**Mean nearest-neighbour distance, density, density of states near the Fermi level and Fermi velocity across crystals that contain tellurium**

Below are 6 crystals that contain tellurium. For each one, the table gives mean nearest-neighbour distance, density, density of states near the Fermi level and Fermi velocity. The values come from rev-vdW-DF2 calculations in Quantum ESPRESSO.

| crystal | mean nearest-neighbour distance (Å) | density (g/cm³) | DOS within 0.2 eV of the Fermi level (states/eV per atom) | mean Fermi velocity (×10⁵ m/s) |
|---|---|---|---|---|
| IrTe2 (CdI2 type) | 2.6845 | 10.0 | 0.62 | 5.6 |
| MoTe2 (CdI2 type) | 2.7520 | 7.6 | 0.40 | 3.3 |
| CdTe (rock salt) | 3.0378 | 7.1 | 0.44 | 5.5 |
| SnTeSe (P3m1) | 2.9283 | 6.5 | 0.55 | 7.2 |
| GeTeSe (P3m1) | 2.7974 | 6.3 | 0.56 | 9.5 |
| ZrBeTeC (R3m) | 2.1015 | 6.0 | 0.71 | 3.7 |

Crystals with a higher density of states near the Fermi level mostly have a smaller mean nearest-neighbour distance. The tendency does not hold for SnTeSe and MoTe2. The density of states near the Fermi level is 0.55 states/eV per atom for SnTeSe and 0.40 states/eV per atom for MoTe2. The mean nearest-neighbour distance is 2.9283 Å for SnTeSe and 2.7520 Å for MoTe2, so larger for SnTeSe.